**Calculated values of band gap, density and effective hole mass for crystals that contain gallium**

Calculations with revPBE in SIESTA gave the band gap, density and effective hole mass of 10 crystals that contain gallium, which are listed in the table. Mean atomic masses were taken from the chemical formulas, not from the calculations.

| crystal | structure | band gap (eV) | density (g/cm³) | mean atomic mass (u) | hole mass (mₑ) |
|---|---|---|---|---|---|
| Ga2InAsP2 | Imm2 | 0.4 | 4.41 | 65.2 | 0.1 |
| TaGaC2 | P6_3mc | 0.6 | 8.11 | 68.7 | 3.5 |
| AlGa5P6 | Cm | 1.4 | 3.60 | 46.8 | 0.3 |
| AlGa2AsP2 | Imm2 | 1.4 | 3.73 | 50.5 | 0.2 |
| YGaN2 | R-3m | 1.5 | 6.19 | 46.7 | 0.7 |
| Al6GaP7 | R3m | 1.6 | 2.50 | 32.0 | 0.3 |
| AlGa5N6 | Cm | 2.0 | 5.36 | 38.3 | 0.4 |
| ScAlGa2N4 | P-42m | 2.4 | 4.46 | 33.4 | 1.7 |
| Sc2GaInO6 | Cm | 2.5 | 4.56 | 37.0 | 4.4 |
| ScGa3O6 | R3 | 2.8 | 5.36 | 35.0 | 2.2 |

Crystals with a larger effective hole mass mostly had a higher density as well. Sc2GaInO6 and YGaN2 went against this tendency. Sc2GaInO6 had the larger effective hole mass (4.4 mₑ against 0.7 mₑ), yet its density (4.56 g/cm³) was lower than that of YGaN2 (6.19 g/cm³). For the 4 entries that contain phosphorus, the mean density came to 3.56 g/cm³. For the others it came to 5.67 g/cm³. Of all entries, TaGaC2 gave the highest density (8.11 g/cm³) and Al6GaP7 the lowest (2.50 g/cm³).